The band gaps shown here for 8 crystals that contain carbon were obtained by calculation, with LDA as the method and GPAW as the program. The structures used here were not relaxed with the same method. They had been relaxed earlier with r2SCAN+D3(BJ). The mean atomic mass is not a calculated result. It follows directly from the formula.

\begin{tabular}{lrrr}
\hline
crystal & structure & band gap (eV) & mean atomic mass (u) \\
\hline
CO2 & Cmce & 6.92 & 14.7 \\
FeSn2C6N6 & P-3 & 3.38 & 30.0 \\
C5F4 & P2\_1/c & 2.94 & 15.1 \\
CBr4 & C2/c & 2.71 & 66.3 \\
SnH20Se2C8Cl4 & P2\_1/c & 2.51 & 15.3 \\
Te2C & rutile & 1.21 & 89.1 \\
CI4 & C2/c & 0.98 & 103.9 \\
Te6H2C7 & P-1 & 0.21 & 56.8 \\
\hline
\end{tabular}

No crystal in the table exceeds CO2 in band gap, which reaches 6.92 eV there, and none falls below Te6H2C7, at 0.21 eV. On the whole, crystals with a larger band gap have a lower mean atomic mass, though there are exceptions. One exception is Te2C compared with Te6H2C7. Although the band gap of Te2C is larger, at 1.21 eV against 0.21 eV, its mean atomic mass of 89.1 u is higher than the 56.8 u of Te6H2C7.